**Calculated elastic constant C11, maximum zone-centre phonon frequency without LO shift, Debye temperature and minimum optical phonon frequency for crystals that contain indium**

The following table contains calculated values: the elastic constant C11, maximum zone-centre phonon frequency without LO shift, Debye temperature and minimum optical phonon frequency of 13 crystals that contain indium, obtained with PET-MAD-S 1.6 in UPET 0.3.1.

\begin{tabular}{lrrrrr}
\hline
crystal & structure & C11 (GPa) & max. phonon at Γ, no LO shift (cm⁻¹) & elastic Debye temperature (K) & min. optical phonon at Γ (cm⁻¹) \\
\hline
InCuSe2 & P-4m2 & 96.5 & 205 & 222.19 & 54 \\
In2CuPS2 & I-4m2 & 118.5 & 337 & 280.92 & 59 \\
InPt7 & Fm-3m & 253.0 & 194 & 207.79 & 73 \\
Sc3InN4 & Pm-3m & 367.3 & 528 & 746.14 & 170 \\
AlIn3Sb2As2 & R3m & 85.3 & 360 & 230.52 & 31 \\
YScInN3 & I4mm & 344.0 & 587 & 595.93 & 120 \\
AlIn4P5 & R3m & 117.6 & 439 & 313.27 & 40 \\
InCu2Au2Sn & I4mm & 112.9 & 174 & 179.44 & 38 \\
BaIn2AgIr & I4mm & 85.0 & 162 & 176.90 & 65 \\
ScInN2 & P4/mmm & 391.4 & 518 & 633.08 & 169 \\
NaIn2 & P6\_3/mmc & 75.7 & 168 & 213.27 & 53 \\
VInC2 & R3m & 229.5 & 800 & 391.08 & 123 \\
GaInSb2 & P-4m2 & 80.0 & 203 & 216.83 & 51 \\
\hline
\end{tabular}

- The highest minimum optical phonon frequency is found for Sc3InN4 and the lowest for AlIn3Sb2As2.
- In general, a higher minimum optical phonon frequency goes together with a higher elastic constant C11.
- BaIn2AgIr and AlIn4P5 form an exception: with minimum optical phonon frequency values of 65 cm⁻¹ and 40 cm⁻¹, the elastic constant C11 of BaIn2AgIr (85.0 GPa) is lower than that of AlIn4P5 (117.6 GPa).
- A mean minimum optical phonon frequency of 153 cm⁻¹ is found for the 3 crystals that contain nitrogen, compared with 59 cm⁻¹ for the rest.

It should be kept in mind that such calculations do not establish whether every one of these crystals can be made. Some are known only on paper.